## Films with (110) faces, calculated mean nearest-neighbour distance and surface energy

The following mean nearest-neighbour distance and surface energy values were obtained from MACE calculations with MACE-MPA-0. The set comprised 9 films with (110) faces.

| crystal | crystal structure | film | mean nearest-neighbour distance (Å) | surface energy (J/m²) |
|---|---|---|---|---|
| Ta(110) | bcc | 20.9 Å | 2.8474 | 2.21 |
| TiTaO4(110) | I4_1md | 4.7 Å | 1.8830 | 0.80 |
| Li2GaRh(110) | F-43m | 8.4 Å | 2.5217 | 0.92 |
| InPd(110) | CsCl type | 11.5 Å | 2.8024 | 0.66 |
| ZrTi3N4(110) | P4/mmm | 4.3 Å | 2.1069 | 1.39 |
| MnNi(110) | CsCl type | 6.2 Å | 2.4756 | 1.65 |
| SrTe(110) | rock salt | 11.9 Å | 3.2906 | 0.60 |
| TiTaAl2(110) | Pmmm | 4.6 Å | 2.6934 | 1.71 |
| LiCrRu2(110) | Heusler | 6.2 Å | 2.4730 | 1.84 |

- Of all entries, Ta(110) had the highest surface energy (2.21 J/m²) and SrTe(110) the lowest (0.60 J/m²).
- The surface energy did not follow the mean nearest-neighbour distance in any evident way.
- Similar mean nearest-neighbour distance did not mean similar surface energy here: Li2GaRh(110) and MnNi(110) had 2.5217 Å and 2.4756 Å, but 0.92 J/m² and 1.65 J/m².